**Data set: shear modulus, volume per atom, formation energy and density of crystals that contain calcium**

The table below covers 7 crystals that contain calcium and gives the shear modulus, volume per atom, formation energy and density of each. PBE calculations in SIESTA supply every value.

| crystal | structure | shear modulus (GPa) | volume per atom (Å³) | formation energy (eV/atom) | density (g/cm³) |
|---|---|---|---|---|---|
| Sr2Ca2AsPBr2 | I4/mmm | 23.77 | 29.40 | -1.610 | 3.7 |
| CaCdGeSe3 | P-6 | 9.55 | 27.75 | -0.712 | 4.6 |
| Ca4Li2ZnCd | R-3m | 15.51 | 27.49 | -0.146 | 2.7 |
| CaAuAs | P6_3/mmc | 29.75 | 23.16 | -0.870 | 7.5 |
| Ca3P4 | Fdd2 | 30.86 | 22.70 | -1.027 | 2.6 |
| CaMn2AsP | P3m1 | 36.18 | 19.70 | -0.670 | 4.3 |
| BaSrCa2F8 | P2/m | 31.40 | 16.04 | -4.180 | 3.9 |

- As a rule, though not without exceptions, the volume per atom is smaller where the shear modulus is higher.
- Sr2Ca2AsPBr2 and CaCdGeSe3 run against this tendency: Sr2Ca2AsPBr2 has the higher shear modulus (23.77 GPa against 9.55 GPa), yet its volume per atom is larger (29.40 Å³ against 27.75 Å³).
- The table's highest shear modulus belongs to CaMn2AsP (36.18 GPa), its lowest to CaCdGeSe3 (9.55 GPa).
- Averaged over the 3 crystals that contain phosphorus, the shear modulus comes to 30.27 GPa. The other crystals give a mean of 21.55 GPa.
- With shear moduli of 30.86 GPa and 31.40 GPa, Ca3P4 and BaSrCa2F8 are almost alike in this respect. Their volumes per atom, 22.70 Å³ and 16.04 Å³, are not.